The mean nearest-neighbour distance, Young's modulus and bulk modulus listed here for 9 crystals of space group P4/mmm that contain yttrium are calculated values (r2SCAN, the unnamed code).

| crystal | mean nearest-neighbour distance (Å) | Young's modulus (GPa) | bulk modulus (GPa) |
|---|---|---|---|
| ThY | 3.58 | 74 | 46 |
| Y2BiSb | 3.13 | 95 | 61 |
| YScCu2 | 2.91 | 101 | 83 |
| YCd4BiO4 | 2.32 | 77 | 83 |
| YCd4SbO4 | 2.32 | 88 | 88 |
| YCd4AsO4 | 2.32 | 101 | 96 |
| YInN2 | 2.39 | 274 | 169 |
| YGaN2 | 2.31 | 279 | 170 |
| YAlN2 | 2.28 | 343 | 189 |

The mean nearest-neighbour distance is largest for ThY (3.58 Å) and smallest for YAlN2 (2.28 Å). Sorting by bulk modulus roughly reverses the order by mean nearest-neighbour distance, with smaller mean nearest-neighbour distances mostly among crystals of higher bulk modulus. Not every pair fits. Although the bulk modulus of YInN2 is higher than that of YCd4BiO4 (169 GPa, 83 GPa), its mean nearest-neighbour distance, 2.39 Å, is larger than the 2.32 Å of YCd4BiO4. Going down the group in YAlN2 2.28 Å, YGaN2 2.31 Å, YInN2 2.39 Å, each substitution increases the mean nearest-neighbour distance.